## Calculated density and volume per atom for crystals that contain barium

The table below lists the density and volume per atom of 13 crystals that contain barium, calculated with SevenNet-l3i5 in SevenNet 0.13.0. The mean atomic mass column was taken from the formula, not from the calculations.

```
crystal            mean atomic mass (u)  density (g/cm³)  volume per atom (Å³)
BaSiF6 (R-3m)                      34.9             4.21                13.771
Ba2SrNb3O9 (Cmmm)                  52.3             6.15                14.128
Ba3ZrTi2O9 (Pmm2)                  49.5             5.81                14.166
BaAl2Si2O8 (P-3)                   28.9             3.17                15.117
BaZr2PbO6 (Cm)                     62.3             6.74                15.348
Ba2MnSnO6 (P-3m1)                  54.4             5.60                16.127
BaTaAsO2 (P4/mmm)                  85.0             7.87                17.943
BaSnSO2 (P4/mmm)                   64.0             5.76                18.453
Ba4HfO6 (R-3c)                     74.9             6.57                18.919
BaCSNCl (P2_1/m)                   46.2             3.12                24.547
BaSrHf2S6 (P-6m2)                  77.4             5.11                25.160
BaAs2 (P6/mmm)                     95.7             5.32                29.856
Ba2AlAs (Amm2)                     94.1             4.49                34.782
```

A higher mean atomic mass mostly went together with a larger volume per atom. Against the tendency, BaZr2PbO6 shows a higher mean atomic mass than BaCSNCl (62.3 u vs. 46.2 u), while its volume per atom is smaller (15.348 Å³ vs. 24.547 Å³). The mean volume per atom was 27.527 Å³ among the 3 crystals that contain arsenic and 17.574 Å³ among the rest. The largest volume per atom in the table belonged to Ba2AlAs, at 34.782 Å³, and the smallest to BaSiF6, at 13.771 Å³.

It was not determined here whether each crystal could actually be produced. Some existed only as calculated structures.